### Density of states near the Fermi level, volume per atom, formation energy and density of crystals of space group P4/mmm from calculation

We calculated the density of states near the Fermi level, volume per atom, formation energy and density of 13 crystals of space group P4/mmm with PBEsol as implemented in GPAW 26.7.0, and the table that follows reports the values obtained.

<table>
<tr><th>crystal</th><th>DOS within 0.2 eV of the Fermi level (states/eV per atom)</th><th>volume per atom (Å³)</th><th>formation energy (eV/atom)</th><th>density (g/cm³)</th></tr>
<tr><td>TaTeF2</td><td>0.52</td><td>21.9</td><td>-1.66</td><td>6.6</td></tr>
<tr><td>TiTaC2</td><td>0.29</td><td>10.5</td><td>-0.85</td><td>10.0</td></tr>
<tr><td>ScSb2S4I</td><td>0.22</td><td>30.7</td><td>-0.65</td><td>3.7</td></tr>
<tr><td>TaPtSi2</td><td>0.50</td><td>14.4</td><td>-0.46</td><td>12.4</td></tr>
<tr><td>Co2IrSi3</td><td>0.67</td><td>11.4</td><td>-0.45</td><td>9.6</td></tr>
<tr><td>Ti3Zn5</td><td>0.80</td><td>14.5</td><td>-0.20</td><td>6.7</td></tr>
<tr><td>GaCd2Ni3</td><td>0.50</td><td>13.6</td><td>-0.16</td><td>9.6</td></tr>
<tr><td>AgBiSe2</td><td>0.26</td><td>24.0</td><td>-0.16</td><td>8.2</td></tr>
<tr><td>LiLaAg2</td><td>0.64</td><td>22.3</td><td>-0.10</td><td>6.7</td></tr>
<tr><td>NbMo3</td><td>0.50</td><td>15.8</td><td>-0.09</td><td>10.0</td></tr>
<tr><td>Co6WMo</td><td>0.83</td><td>11.2</td><td>-0.07</td><td>11.7</td></tr>
<tr><td>LiCdCu6</td><td>0.31</td><td>12.5</td><td>0.03</td><td>8.3</td></tr>
<tr><td>Co2Ag</td><td>1.75</td><td>16.1</td><td>1.21</td><td>7.8</td></tr>
</table>

On the whole, the density is lower where the volume per atom is larger, even if not every pair of crystals follows this pattern. An exception to the trend appears when NbMo3 is compared with LiCdCu6. The volume per atom of NbMo3, 15.8 Å³, is larger than that of LiCdCu6, 12.5 Å³, and still its density is higher, 10.0 g/cm³ against 8.3 g/cm³. The higher density of NbMo3 compared with LiCdCu6 comes despite its larger volume per atom. It follows from the mean atomic mass, which is 95 u for NbMo3 and only 63 u for LiCdCu6, and since density is mass over volume per atom, this is the whole explanation. The volume per atom spans a range from 10.5 Å³ for TiTaC2 up to 30.7 Å³ for ScSb2S4I. The comparison of TaPtSi2 with Ti3Zn5 shows that a similar volume per atom (14.4 Å³ and 14.5 Å³) can go along with a distinctly different density (12.4 g/cm³ and 6.7 g/cm³).